We calculate the mean nearest-neighbour distance and density of states near the Fermi level of 10 films that contain silver with PBE, using the unnamed code, and collect the results below.

```
crystal,crystal structure,film,mean nearest-neighbour distance (Å),DOS within 0.2 eV of the Fermi level (states/eV per atom)
ZrZnAgC2(100),I-4m2,8.1 Å,2.10,0.30
Ag2F(11-20),CdI2 type,7.6 Å,2.46,0.13
AgSe(110),zinc blende,14.8 Å,2.55,0.96
Ti3TlAg2Ge3(10-10),–,"12 Å, Tl at the surface",2.64,0.89
ZnAgPt2(110),P4/mmm,8.1 Å,2.66,0.47
Cd2Ag15Pd3(100),–,"10 Å, Cd at the surface",2.87,0.35
In3Ag5(11-20),P-3m1,7.8 Å,2.89,0.33
CsYAg8(010),C2/m,9.4 Å,2.90,0.48
CaAg4Bi2(10-10),R-3m,5.6 Å,2.94,0.40
InAg3(111),Cu3Au type,9.8 Å,2.97,0.42
```

The table shows no clear relation between the mean nearest-neighbour distance and the density of states near the Fermi level. The mean nearest-neighbour distance hardly separates Ti3TlAg2Ge3(10-10) (2.64 Å) from ZnAgPt2(110) (2.66 Å), while the density of states near the Fermi level does: 0.89 states/eV per atom against 0.47 states/eV per atom. At 0.96 states/eV per atom, the density of states near the Fermi level of AgSe(110) is the highest in the set. Ag2F(11-20) has the lowest, 0.13 states/eV per atom.